Calculations with PBE in CP2K supply the maximum zone-centre phonon frequency without LO shift, density and Fermi velocity of the 11 crystals of two elements shown below.

\begin{tabular}{lrrrr}
\hline
crystal & structure & max. phonon at Γ, no LO shift (cm⁻¹) & density (g/cm³) & mean Fermi velocity (×10⁵ m/s) \\
\hline
InPb & CsCl type & 71 & 8.791 & 12.813 \\
Al2Pt & antifluorite & 293 & 7.877 & 9.882 \\
Li2Pd & P6/mmm & 475 & 4.683 & 8.346 \\
TaAl3 & Cu3Au type & 322 & 6.816 & 5.791 \\
TaCd3 & Cu3Au type & 161 & 10.787 & 5.157 \\
FeSn2 & P4/mmm & 168 & 7.509 & 4.812 \\
SiSn & P-3m1 & 366 & 4.372 & 4.254 \\
FeN & zinc blende & 624 & 6.120 & 3.649 \\
AuW & CsCl type & 92 & 18.834 & 3.490 \\
GaCo & CsCl type & 230 & 8.852 & 2.590 \\
CrN & rock salt & 195 & 6.009 & 2.236 \\
\hline
\end{tabular}

Of the crystals in the table, AuW has the highest density, at 18.834 g/cm³, and SiSn the lowest, at 4.372 g/cm³. Crystals with a higher maximum zone-centre phonon frequency without LO shift tend, on the whole, to have a lower density. Compare Al2Pt and CrN: the maximum zone-centre phonon frequency without LO shift is higher for Al2Pt (293 cm⁻¹ against 195 cm⁻¹), whereas the density of Al2Pt is higher (7.877 g/cm³ against 6.009 g/cm³). This does not follow the tendency.